# Calculated mean nearest-neighbour distance and band gap of sheets that contain sulfur

The table lists the mean nearest-neighbour distance and band gap of 13 sheets that contain sulfur, calculated with PBE+D3(BJ) in VASP.

```
crystal                       form  mean nearest-neighbour distance (Å)  band gap (eV)
Hf2TeSe2S                 2 layers                               2.6330          0.000
Hf2Sn2Se5S3               2 layers                               2.6156          0.721
Hf2TeSeS2             single layer                               2.6130          0.000
TaMoTe2S2                 2 layers                               2.5308          0.000
ScAuSeS                   2 layers                               2.4736          0.000
NbS2         turned 180°, S over S                               2.4674          0.000
Pt4TeSe4S3            single layer                               2.4586          0.288
WSeS           parallel, Se over W                               2.4544          0.983
Ta2PdSe3S3            single layer                               2.4489          0.000
W2MoTeS5              single layer                               2.4370          1.742
W3MoTeS7                  2 layers                               2.4276          1.087
HgSbS3                single layer                               2.3872          1.292
Au2WS4                single layer                               2.3325          1.138
```

On the whole, the band gap and the mean nearest-neighbour distance move in opposite directions: where the band gap is larger, the mean nearest-neighbour distance is mostly smaller. Not every pair follows the tendency. Hf2Sn2Se5S3 has the larger band gap (0.721 eV, compared with 0.000 eV for Ta2PdSe3S3), yet its mean nearest-neighbour distance is larger (2.6156 Å, compared with 2.4489 Å). The mean nearest-neighbour distance ranges from 2.3325 Å for Au2WS4 to 2.6330 Å for Hf2TeSe2S.